The values below are elastic constant C11 and band gap of 20 crystals of two elements, computed with rev-vdW-DF2 as implemented in VASP 6.6.1.

```
crystal             C11 (GPa)  band gap (eV)
WO3 (ReO3 type)        626.05           0.49
GaN (P-6m2)            402.51           1.26
GeSe (P6_3mc)           96.99           0.00
AlN (P-6m2)            405.62           1.79
CoGe (P2_13)           244.13           0.00
WO2 (R3m)              527.98           1.02
CdCl2 (R-3m)            54.91           3.27
FePd (CsCl type)       123.62           0.00
AlNi (CsCl type)       210.50           0.00
HC (P-3m1)             545.55           3.55
LiCl (I4/mmm)           72.59           5.49
P2O3 (Fd-3m)            13.03           4.10
MgCl2 (CdI2 type)       72.65           5.39
WSe2 (R3m)             191.30           0.97
CdTe (wurtzite)         54.75           0.53
LiGa3 (Cu3Au type)      78.09           0.00
GaTe (P-6m2)            67.79           0.23
MgGa3 (Cu3Au type)      64.21           0.00
Bi2O3 (Fd-3m)           57.85           2.37
TiZn3 (Cu3Au type)     130.48           0.00
```

- The elastic constant C11 ranges from 13.03 GPa for P2O3 to 626.05 GPa for WO3.
- Sorting by band gap gives no clear order in elastic constant C11.
- For the 3 crystals that contain tungsten, the mean elastic constant C11 comes to 448.44 GPa. The remaining crystals average 158.55 GPa.